# Crystals of space group Immm compared by shear modulus and volume per atom

For 13 crystals of space group Immm, shear modulus and volume per atom were calculated with PET-OMAD-S in UPET 0.3.1 and are tabulated below. Mean atomic masses derive from the chemical formulas, not from the calculations.

```
crystal     shear modulus (GPa)  volume per atom (Å³)  mean atomic mass (u)
HfTa2V2C5                   168                 10.35                  70.2
Nb5C2N3                     151                 10.76                  53.1
Zr3CN2                      145                 12.10                  52.3
Zr2HfN3                     140                 11.64                  67.2
Sc5In2N7                    124                 11.55                  39.5
Al8Ru3Os                    111                 13.69                  59.1
La3Si2N3O4                   97                 11.92                  48.2
W3SiO8                       87                 10.13                  59.0
Ta2SiGe                      63                 15.93                 115.7
Mg5Se4S                      44                 19.64                  46.9
Sc2TeS2                      32                 24.13                  56.3
La2YS3                       31                 23.05                  77.2
GaBSbAs                      26                 18.05                  69.3
```

HfTa2V2C5 has the highest shear modulus (168 GPa), GaBSbAs the lowest (26 GPa). A larger volume per atom tends to go with a lower shear modulus.

Compared with W3SiO8, Zr3CN2 has a larger volume per atom, 12.10 Å³ against 10.13 Å³, but a higher shear modulus, 145 GPa against 87 GPa. A mean shear modulus of 155 GPa holds for the 3 crystals that contain carbon, compared with 76 GPa for the others.